**Volume per atom and density for a set of crystals of two elements**

Calculations with r2SCAN in VASP 6.6.1 gave the volume per atom and density of the 9 crystals of two elements in this table.

| crystal | volume per atom (Å³) | density (g/cm³) |
|---|---|---|
| In2Se (Pn-3m) | 51.4 | 3.32 |
| LaMg2 (I4_1/amd) | 28.2 | 3.68 |
| SrI2 (fluorite) | 43.4 | 4.36 |
| ZrS (P4/nmm) | 18.0 | 5.69 |
| B2Te5 (I4/m) | 27.5 | 5.69 |
| Zr3Al (P6_3/mmc) | 21.1 | 5.92 |
| Cu3As2 (Pn-3m) | 17.1 | 6.60 |
| TiNb (CsCl type) | 17.4 | 6.70 |
| GaPt (CsCl type) | 14.9 | 14.78 |

As a tendency, the density is lower where the volume per atom is larger. Compare SrI2 and LaMg2: SrI2 has the larger volume per atom (43.4 Å³, 28.2 Å³), but the higher density (4.36 g/cm³, 3.68 g/cm³). SrI2 has the larger volume per atom yet is the denser of the two. The reason is its heavier atoms: the mean atomic mass is 114 u for SrI2 against 63 u for LaMg2, and density is mean atomic mass over volume per atom.